Computed formation energy, density, volume per atom and lattice parameter c of crystals of space group Pnnm

The formation energy, density, volume per atom and lattice parameter c of 11 crystals of space group Pnnm were calculated with SevenNet-l3i5 in SevenNet and are listed below.

| crystal | formation energy (eV/atom) | density (g/cm³) | volume per atom (Å³) | c (Å) |
|---|---|---|---|---|
| La4N2O3 | -2.44 | 6.6 | 17.7 | 3.67 |
| La4Se3N2 | -1.89 | 5.7 | 26.3 | 4.13 |
| La4Te3N2 | -1.64 | 5.8 | 30.6 | 4.20 |
| InHO2 | -1.38 | 6.0 | 10.2 | 3.33 |
| PtO2 | -0.45 | 11.2 | 11.2 | 3.20 |
| CuPtGe2 | -0.25 | 10.0 | 16.8 | 4.02 |
| NiSb2 | -0.21 | 7.8 | 21.5 | 3.90 |
| FeB4 | -0.20 | 4.6 | 7.1 | 3.08 |
| OsSe2 | -0.15 | 10.3 | 18.8 | 3.79 |
| CuAuSn2 | -0.09 | 9.6 | 21.6 | 4.33 |
| MnCrSb2 | -0.03 | 7.3 | 20.0 | 4.07 |

Volume per atom: maximum 30.6 Å³ (La4Te3N2), minimum 7.1 Å³ (FeB4). Volume per atom and lattice parameter c mostly rise together: a larger volume per atom usually means a larger lattice parameter c. An exception: the volume per atom of OsSe2 is larger than that of CuPtGe2 (18.8 Å³ against 16.8 Å³), but its lattice parameter c is smaller (3.79 Å against 4.02 Å). Average volume per atom of the 3 crystals that contain nitrogen: 24.9 Å³. Of the others: 15.9 Å³.